## Table of outward shift of the neighbours, defect formation energy and maximum shift of a host atom for point defects in crystals that contain tellurium

For 14 point defects in crystals that contain tellurium, we calculated the outward shift of the neighbours, defect formation energy and maximum shift of a host atom with PET-OMAD-S in UPET, and the results are gathered in the table below.

```
crystal     crystal structure                                                                  defect  mean outward shift of neighbours (Å)  defect formation energy (eV)  max. shift of a host atom (Å)
Bi2Sb2Te5S                 P1                       Sb-on-Te antisite (site 1 of 5), cell of 30 atoms                                -0.096                           0.4                          0.126
Cd3Te2Se                   Pm                       Te-on-Se antisite (site 2 of 2), cell of 24 atoms                                 0.122                           0.4                          0.135
GeTe                      R3m  Ge vacancy, −1.5% biaxial strain in the (0001) plane, cell of 31 atoms                                -0.008                           0.4                          0.148
TiBeTeC                   R3m                                            Te vacancy, cell of 27 atoms                                 0.055                           1.0                          0.197
Zn7HgTe2S6               P3m1                        Te-on-S antisite (site 2 of 6), cell of 48 atoms                                 0.219                           0.6                          0.225
Cd3TeSe2               Cmc2_1             Se-on-Cd antisite (next to 3 Se and 1 Te), cell of 36 atoms                                 0.059                           2.4                          0.248
Ge3SnTe4                   Cm                                            Sn vacancy, cell of 31 atoms                                -0.044                           0.7                          0.331
HfTeSe                      –                                     Te vacancy, sheet, cell of 47 atoms                                 0.359                           2.0                          0.363
PtTeSe                   P3m1                                     Pt-on-Te antisite, cell of 27 atoms                                -0.116                           1.6                          0.384
HgZnTe2                P6_3mc                                            Zn vacancy, cell of 31 atoms                                -0.186                           1.7                          0.395
SnPbTeS                   R3m                                            Te vacancy, cell of 27 atoms                                -0.088                           1.7                          0.398
GaInTe2                P4/mmm             Ga-on-Te antisite (next to 4 Ga and 2 In), cell of 32 atoms                                -0.251                           1.0                          0.597
Zn6Te5Se                 P31m                              Te vacancy (site 1 of 2), cell of 35 atoms                                -0.356                           3.1                          0.792
La7PdRuTe2                 Cm                              La vacancy (site 1 of 7), cell of 32 atoms                                -0.085                           1.3                          0.840
```

The La vacancy in La7PdRuTe2 has the largest maximum shift of a host atom of the table, 0.840 Å. At the other end is the Sb-on-Te antisite in Bi2Sb2Te5S, with 0.126 Å. There is a general tendency for the defect formation energy to be higher in crystals whose maximum shift of a host atom is larger. An exception appears with the Ga-on-Te antisite in GaInTe2 and the Se-on-Cd antisite in Cd3TeSe2. The defect formation energy of the Ga-on-Te antisite in GaInTe2 is lower (1.0 eV, against 2.4 eV for the Se-on-Cd antisite in Cd3TeSe2), even though the Ga-on-Te antisite in GaInTe2 has the larger maximum shift of a host atom (0.597 Å, against 0.248 Å).